Exercise on crystals that contain indium: Drude plasma energy, elastic constant C11, minimum optical phonon frequency and product of resistivity and mean free path

The table below lists the Drude plasma energy, elastic constant C11, minimum optical phonon frequency and product of resistivity and mean free path of 8 crystals that contain indium, all calculated with PBEsol in the unnamed code.

| crystal | Drude plasma energy (eV) | C11 (GPa) | min. optical phonon at Γ (cm⁻¹) | resistivity × mean free path (×10⁻¹⁶ Ω m²) |
|---|---|---|---|---|
| InCuAu2 (P3m1) | 6.5 | 129.0 | 49 | 12.416 |
| In2AsP (R-3m) | 6.7 | 119.4 | 97 | 9.747 |
| In2Ni3Ag (P6/mmm) | 5.0 | 172.5 | 19 | 9.471 |
| In2Ni (P4/mmm) | 6.6 | 159.1 | 78 | 9.447 |
| In2Rh (I4/mcm) | 6.6 | 137.7 | 71 | 9.391 |
| InNi3 (I4/mmm) | 4.3 | 233.2 | 151 | 9.179 |
| InAgAu (half-Heusler) | 8.1 | 90.6 | 110 | 9.165 |
| InCuAg2 (I4/mmm) | 8.6 | 119.1 | 86 | 8.620 |

Compare the elastic constant C11 with the Drude plasma energy: where the first is higher, the second is usually lower. A counterexample is found in In2Ni and InCuAu2: 159.1 GPa against 129.0 GPa in elastic constant C11, so In2Ni has the higher elastic constant C11, but 6.6 eV against 6.5 eV in Drude plasma energy, so its Drude plasma energy is higher.